Formation energy, volume per atom and maximum atomic spin moment, crystals of space group Immm

Table lists 19 crystals of space group Immm with formation energy, volume per atom and maximum atomic spin moment, calculated with PBE in VASP.

| crystal | formation energy (eV/atom) | volume per atom (Å³) | max. spin moment of an atom (μB) |
|---|---|---|---|
| Sc5Co4Si6 | -0.79 | 15.34 | 0.00 |
| Sc9Ni5Ge8 | -0.77 | 17.14 | 0.00 |
| La3Ni4Si4 | -0.76 | 18.51 | 0.00 |
| Zr3MnNi2Si6 | -0.73 | 14.45 | 0.00 |
| Sr3Ni6As4P2 | -0.71 | 17.51 | 0.00 |
| HfMnSi2 | -0.67 | 14.29 | 1.44 |
| Lu3Ga8Co3 | -0.47 | 16.80 | 0.00 |
| LaAl6Ni4Cu2 | -0.47 | 14.48 | 0.00 |
| HfFeGe2 | -0.45 | 15.36 | 1.27 |
| ScAl6Fe6 | -0.40 | 13.70 | 1.82 |
| Y3Mn4Ga4 | -0.31 | 18.86 | 3.13 |
| ZrGa6Fe6 | -0.30 | 13.86 | 1.93 |
| Ca3Mn2FeGe6 | -0.29 | 18.21 | 2.65 |
| LuFe10Si2 | -0.26 | 12.44 | 2.35 |
| Zr3V2MnB6 | -0.23 | 11.91 | 2.07 |
| YCr6Al2Ga4 | -0.11 | 14.74 | 0.00 |
| Sc3Mn2Pd4Pb6 | -0.09 | 22.13 | 3.95 |
| Sr3Fe4Pb4 | 0.09 | 25.66 | 2.77 |
| LaCrCo4 | 0.11 | 14.81 | 1.99 |

- Where the maximum atomic spin moment is larger, the formation energy is mostly higher too.
- Exception: ScAl6Fe6 has the larger maximum atomic spin moment (1.82 μB vs 0.00 μB for YCr6Al2Ga4), but its formation energy is lower (-0.40 eV/atom vs -0.11 eV/atom).
- Y3Mn4Ga4 against LaCrCo4 is a further case. The maximum atomic spin moment of Y3Mn4Ga4 is larger (3.13 μB against 1.99 μB), while its formation energy, at -0.31 eV/atom, is lower than the 0.11 eV/atom found for LaCrCo4.
- 5 crystals contain nickel. Their mean maximum atomic spin moment is 0.00 μB, against 1.81 μB for the rest.